**The density and lattice parameter b of crystals of space group P-1 that contain chlorine from calculation**

The calculations used PET-MAD-S 1.6+D3(BJ) as implemented in UPET. They were carried out for 7 crystals of space group P-1 that contain chlorine. The table gives the resulting density and lattice parameter b. The mean atomic mass was taken from the formula. The calculations do not affect it.

```
crystal      mean atomic mass (u)  density (g/cm³)  b (Å)
H5C9SClO                     11.6            1.723  8.774
HgH4C3NCl2                   29.6            3.561  8.101
H2C9S2N2Cl2                  16.1            1.969  7.735
ZrHfCl8                      55.3            3.366  7.337
Cd3Br2Cl4                    71.0            4.494  6.717
Re3Se4Cl                    113.7            8.532  6.681
Re3S4Cl                      90.3            7.387  6.467
```

The lattice parameter b ranges from 6.467 Å for Re3S4Cl to 8.774 Å for H5C9SClO. The lattice parameter b and the mean atomic mass tend to move in opposite directions. This holds for most entries. Compare HgH4C3NCl2 with H2C9S2N2Cl2. HgH4C3NCl2 has the larger lattice parameter b of the two, 8.101 Å against 7.735 Å. Its mean atomic mass is still higher, 29.6 u against 16.1 u. This pair is an exception. Split the table into the 3 crystals that contain carbon and the others. The mean lattice parameter b is 8.203 Å in the first group. It is 6.800 Å in the second.